# Results for crystals of two elements: volume per atom and density

The table lists volume per atom and density for 14 crystals of two elements, calculated with r2SCAN+rVV10 in VASP 6.6.1. Unlike the other values, the mean atomic mass follows directly from the formula.

```
crystal    structure  volume per atom (Å³)  mean atomic mass (u)  density (g/cm³)
BP             P-6m2                 16.28                  20.9             2.13
TlI         P6_3/mmc                 52.66                 165.6             5.22
LaI3             R-3                 47.64                 129.9             4.53
PbS         P6_3/mmc                 31.97                 119.6             6.21
CdCu2         I4/mmm                 14.15                  79.8             9.37
KBr        rock salt                 35.04                  59.5             2.82
CsBi2    cubic Laves                 38.23                 183.6             7.98
MoS2          P6_3mc                 17.81                  53.4             4.98
TiS          WC type                 14.76                  40.0             4.50
NbAs       rock salt                 18.23                  83.9             7.64
ZrSi            Cmmm                 18.15                  59.7             5.46
HfSe2       P4_2/nmc                 23.41                 112.1             7.95
GeBr4          P-43m                 34.60                  78.4             3.76
CrF6             R-3                 11.68                  23.7             3.37
```

Across the table, volumes per atom and mean atomic masses mostly rise together. Exceptions exist, among them KBr and NbAs. The volume per atom of KBr is larger (35.04 Å³ versus 18.23 Å³), while its mean atomic mass is lower (59.5 u versus 83.9 u).

Compare also MoS2 with CdCu2: the larger volume per atom belongs to MoS2 at 17.81 Å³, against 14.15 Å³ for CdCu2, yet MoS2 has the lower mean atomic mass, 53.4 u against 79.8 u. The volume per atom is largest for TlI, at 52.66 Å³, and smallest for CrF6, at 11.68 Å³.